**Calculated maximum atomic spin moment, density and volume per atom for crystals that contain cobalt**

The numbers below are calculated, not measured. They give maximum atomic spin moment, density and volume per atom for 11 crystals that contain cobalt, from rSCAN runs in VASP 6.6.1.

```
crystal,structure,max. spin moment of an atom (μB),density (g/cm³),volume per atom (Å³)
MnCo2Sb,Heusler,3.64,9.21,13.3
Fe3Co2Pt,P-3m1,3.12,10.76,12.4
Fe2Co21B6,Fm-3m,3.10,8.43,9.6
Fe3Co2Ni,P-3m1,3.05,8.38,11.4
FeCo,Pmm2,2.89,8.46,11.3
FeCo,Cmmm,2.80,8.47,11.3
CoPd3,Cu3Au type,2.24,11.16,14.1
CoPd,P4/mmm,2.12,10.48,13.1
CoAu2Sn,Heusler,2.06,13.48,17.6
Co3Pd,Cu3Au type,2.00,9.84,12.0
Al2CoNi,P4/mmm,0.72,6.18,11.5
```

- Density and volume per atom tend to go together. Where the density is higher, the volume per atom is usually larger too.
- FeCo (Pmm2) and Al2CoNi go against this. FeCo (Pmm2) has the higher density of the two (8.46 g/cm³ against 6.18 g/cm³), but its volume per atom is smaller: 11.3 Å³ against 11.5 Å³.
- Mean atomic mass divided by volume per atom gives the density. In u and Å³, the factor 1.6605 converts it to g/cm³.
- I split the table. The 5 crystals that contain iron average 11.2 Å³ in volume per atom. The remaining ones average 13.6 Å³.
- The largest volume per atom in the table belongs to CoAu2Sn (17.6 Å³). The smallest belongs to Fe2Co21B6 (9.6 Å³).